## The work function, mean nearest-neighbour distance and maximum atomic spin moment of films that contain cobalt

For 20 films that contain cobalt, the work function, mean nearest-neighbour distance and maximum atomic spin moment were computed with PBEsol in VASP 6.6.1, and the results appear in the table.

```
crystal            crystal structure                     film  work function (eV)  mean nearest-neighbour distance (Å)  max. spin moment of an atom (μB)
CoW(11-20)                   WC type                    8.1 Å                4.28                               2.4653                               0.8
ZnCo(11-20)                  WC type                    7.7 Å                4.36                               2.3754                               1.6
CoAg(11-20)                     R-3m                    5.3 Å                4.37                               2.4285                               1.9
CoNiCu(11-20)                   P3m1                    3.7 Å                4.53                               2.3359                               1.9
Co2Sb(100)                    P4/nmm                    9.3 Å                4.59                               2.4417                               1.5
CoPd(11-20)                     R-3m                    7.9 Å                4.66                               2.4739                               2.0
Co3PdPt2O6(010)                 C2/m                   12.7 Å                4.71                               1.8944                               1.5
MnAl2Co(110)                  P4/mmm                    7.9 Å                4.77                               2.4377                               2.8
CoRh(001)                       C2/m                    8.6 Å                4.79                               2.4915                               1.9
Co2B(101)                     I4/mcm                    6.4 Å                4.82                               2.0315                               1.3
FeCo2Ge(110)                 Heusler                    8.0 Å                4.83                               2.3894                               2.9
CoNi2Cu2(110)                 I4/mmm                    5.2 Å                4.87                               2.4098                               1.8
Al2CoNiCu2(10-10)                  –   7 Å, Co at the surface                4.88                               2.4143                               1.0
CoNiRu(010)                     Pmm2                    8.9 Å                4.88                               2.4308                               1.6
Co4NiPt2(100)                   C2/m                    4.2 Å                4.95                               2.3737                               1.9
CoNi2Cu(110)                    Pmm2                    4.0 Å                5.12                               2.3647                               1.8
FeCoPt(0001)                       –  12 Å, Pt at the surface                5.17                               2.4514                               2.6
CoPt(110)                     P4/mmm                    9.4 Å                5.23                               2.5685                               2.0
Co2PdPt(001)                       –   9 Å, Pt at the surface                5.39                               2.4904                               1.9
Sr3Co2O5(001)                      –  13 Å, Co at the surface                5.61                               2.2078                               2.5
```

Among these crystals, CoPt(110) had the largest mean nearest-neighbour distance, at 2.5685 Å, and Co3PdPt2O6(010) the smallest, at 1.8944 Å. The mean nearest-neighbour distances did not follow the maximum atomic spin moments in any evident way.